The table lists the lattice parameter a and longitudinal speed of sound of 10 crystals of space group P-43m. All values were calculated with PET-OMAD-S+D3(BJ) in UPET 0.3.1.

```
crystal    a (Å)  longitudinal speed of sound (km/s)
Cd4Se3S    5.956                                3.67
Cu4Br3Cl   5.446                                3.73
Cd4SeS3    5.833                                3.97
Cu4BrCl3   5.300                                4.00
NaSrIn3P4  6.183                                4.16
Al4As3P    5.573                                6.02
Al4AsP3    5.473                                6.99
B4As3N     4.479                                8.29
SnC7       3.976                               10.13
B4AsN3     3.931                               11.29
```

The longitudinal speed of sound is highest for B4AsN3 and lowest for Cd4Se3S. The two values are 11.29 km/s and 3.67 km/s. In most cases, where the lattice parameter a is larger, the longitudinal speed of sound is lower. Not all pairs follow the trend. NaSrIn3P4 has a larger lattice parameter a than Cu4Br3Cl (6.183 Å vs. 5.446 Å). Its longitudinal speed of sound is higher, though: 4.16 km/s vs. 3.73 km/s.